The table below lists the distance to the site's neighbours and change in volume per atom of 19 point defects in crystals that contain tin, calculated with PET-OMat-S in UPET.

```
crystal      crystal structure                                              defect  mean distance to neighbours (Å)  change in volume (%)
Ca2Sn3Pb3                P-4m2                                             12.5% Y                             3.41                −0.277
Mg2InSn                   Cmmm                                              25% Pb                             3.31                 8.249
ScSnSe2I                 I-4m2                          In-doped, cell of 25 atoms                             3.13                −0.014
Zr4Ge3Sn                  P3m1  16.7% Sb, +2.4% biaxial strain in the (0001) plane                             3.09                 3.921
SnSe                 rock salt                                            12.5% Bi                             3.04                 0.837
Zr10AlGaSn6              P-31m                                              10% Hf                             3.04                −0.237
Cu5Sn2Te7                   C2                                              10% In                             2.86                 3.449
Ba2ZrSnO6               P4/mmm                          Lu-doped, cell of 30 atoms                             2.84                 0.070
MnSn2                   I4/mcm                                              25% Mo                             2.82                 1.952
AuSn                 NiAs type                                            12.5% Ti                             2.76                −1.655
VFe2Sn                 Heusler                                              25% Sb                             2.57                −0.142
Cu2ZnSnSe4               I-42m                          Nb-doped, cell of 40 atoms                             2.48                −0.567
SnO2                    rutile                                               25% F                             2.35                12.681
Hf2SnC                P6_3/mmc                           B-doped, cell of 32 atoms                             2.32                 0.893
Si4GeSnN8                   Pm                                             6.25% S                             2.26                 3.640
KLiSnN2                  P-4m2                                            16.7% In                             2.20                 0.861
ZnSnO3                    C2/m                          Ta-doped, cell of 30 atoms                             2.05                 0.063
Si4SnC5                   P3m1                                                5% B                             1.97                 1.197
Si5SnN8                     Pm                                             12.5% O                             1.70                 2.740
```

We found no clear connection between the distance to the site's neighbours and the change in volume per atom of these crystals. A similar distance to the site's neighbours did not mean a similar change in volume per atom: SnO2 with 25% F had 2.35 Å and 12.681 %, B-doped Hf2SnC had 2.32 Å and 0.893 %. We split the table into the 3 crystals that contain silicon and the rest. Their mean distances to the site's neighbours were 1.98 Å and 2.77 Å. Of the crystals in the table, Ca2Sn3Pb3 with 12.5% Y had the largest distance to the site's neighbours (3.41 Å) and Si5SnN8 with 12.5% O the smallest distance to the site's neighbours (1.70 Å).